Here we list net spin moments per atom for 9 crystals of space group C2/m. The calculations used r2SCAN and were run in VASP. Before these calculations, all structures had been relaxed with PBE+U. The mean atomic mass is given by the formula of each crystal. It is not a result of the calculations.

```
crystal,net moment per atom (μB),mean atomic mass (u)
LaCr7O12,1.05,35
HfMn9O20,0.90,33
Lu2Mn3Sb3O14,0.64,50
Li4ScMn3O8,0.25,23
V3Zn2FeO8,0.21,33
SrV4Fe3O12,0.20,33
NaLiNi2F7,0.19,25
RbKCrF5,0.00,34
Rb4V2O7,0.00,43
```

The net spin moment per atom does not follow the mean atomic mass in any clear way in these data. Mean net spin moment per atom: 0.14 μB for the 3 crystals that contain vanadium, 0.51 μB for the others.